This entry holds the band gaps of 13 crystals that contain fluorine, as calculated with G0W0@PBEsol in VASP. Before these calculations, all structures were relaxed with r2SCAN. The mean atomic masses were worked out from the formulas alone.

| crystal | structure | mean atomic mass (u) | band gap (eV) |
|---|---|---|---|
| AlTlF4 | P4/mmm | 51.23 | 6.849 |
| Na3TlF6 | Fm-3m | 38.73 | 6.871 |
| ZnF2 | P4_2/mnm | 34.46 | 7.064 |
| Na3ScF6 | Fm-3m | 22.79 | 9.452 |
| Li2SnF6 | P321 | 27.40 | 9.633 |
| BeF2 | fluorite | 15.67 | 9.649 |
| RbCaF3 | cubic perovskite | 36.51 | 10.146 |
| MgF2 | P4_2/mnm | 20.77 | 11.433 |
| MgF2 | rutile | 20.77 | 11.506 |
| NaPF6 | Fm-3m | 20.99 | 12.620 |
| BeF2 | P6_222 | 15.67 | 12.823 |
| BeF2 | P3_121 | 15.67 | 13.156 |
| LiF | rock salt | 12.97 | 13.742 |

The band gap is largest for LiF, with 13.742 eV, and smallest for AlTlF4, with 6.849 eV. In most pairs of crystals, the one with the larger band gap has the lower mean atomic mass. Compare NaPF6 and BeF2 (fluorite): band gap 12.620 eV and 9.649 eV, mean atomic mass 20.99 u and 15.67 u. Here the crystal with the larger band gap has the higher mean atomic mass, against the trend.